Calculations with the unnamed plane-wave code at the HSE06 level yielded the maximum zone-centre phonon frequency without LO shift and minimum direct gap reported below for 11 crystals that contain zirconium.

| crystal | structure | max. phonon at Γ, no LO shift (cm⁻¹) | minimum direct gap (eV) |
|---|---|---|---|
| ZrS2 | Fd-3m | 333.27 | 1.2 |
| ZrCdN2 | P3m1 | 658.94 | 2.4 |
| MgZrF6 | R-3 | 655.54 | 9.2 |
| Zr2SiGeO8 | I-4m2 | 982.37 | 6.8 |
| ZrTiZn2O6 | R3 | 772.47 | 5.0 |
| ZrGeO4 | I4_1/a | 807.46 | 6.0 |
| Zr2N2O | I4/mmm | 758.20 | 3.1 |
| Zr4PdPt3Ge4 | P-43m | 245.78 | 1.3 |
| ZrSiO4 | I4_1/amd | 1019.03 | 6.8 |
| ZrO2 | P4_2/mnm | 786.62 | 5.3 |
| MgZrN2 | P3m1 | 683.38 | 4.2 |

The minimum direct gap is largest for MgZrF6 (9.2 eV) and smallest for ZrS2 (1.2 eV). A larger minimum direct gap is mostly found in crystals whose maximum zone-centre phonon frequency without LO shift is also higher. Not all pairs follow the trend. For ZrTiZn2O6, the maximum zone-centre phonon frequency without LO shift is higher than for MgZrF6 (772.47 cm⁻¹ against 655.54 cm⁻¹), while the minimum direct gap of ZrTiZn2O6 (5.0 eV) is smaller than that of MgZrF6 (9.2 eV). The maximum zone-centre phonon frequency without LO shift of ZrCdN2 (658.94 cm⁻¹) is close to that of MgZrF6 (655.54 cm⁻¹), yet the two differ markedly in minimum direct gap, with 2.4 eV against 9.2 eV.